**Table of maximum zone-centre phonon frequency without LO shift and volume per atom for crystals that contain aluminium**

Using the unnamed code, the maximum zone-centre phonon frequency without LO shift and volume per atom of 7 crystals that contain aluminium were calculated with PBEsol. The results are tabulated below.

| crystal | max. phonon at Γ, no LO shift (cm⁻¹) | volume per atom (Å³) |
|---|---|---|
| VAlO3 (cubic perovskite) | 905.33 | 9.23 |
| Hf2NbAlN4 (I-4m2) | 657.67 | 10.60 |
| AlIn2SbN4 (I-4) | 606.04 | 14.77 |
| Al5Cu (P2/m) | 343.93 | 15.24 |
| NbAlW (P-6m2) | 261.27 | 16.43 |
| AlGa2In3As6 (C2) | 331.68 | 25.32 |
| Al3GaIn2Sb6 (P3m1) | 317.20 | 30.82 |

- The volume per atom ranges from 9.23 Å³ for VAlO3 to 30.82 Å³ for Al3GaIn2Sb6.
- Where the maximum zone-centre phonon frequency without LO shift is higher, the volume per atom is usually smaller.
- An exception is seen for AlGa2In3As6 and NbAlW: AlGa2In3As6 has the higher maximum zone-centre phonon frequency without LO shift of the two (331.68 cm⁻¹ against 261.27 cm⁻¹), yet its volume per atom is larger (25.32 Å³ against 16.43 Å³).
- Averaged over the 3 crystals that contain indium, the volume per atom is 23.64 Å³. The remaining crystals average 12.88 Å³.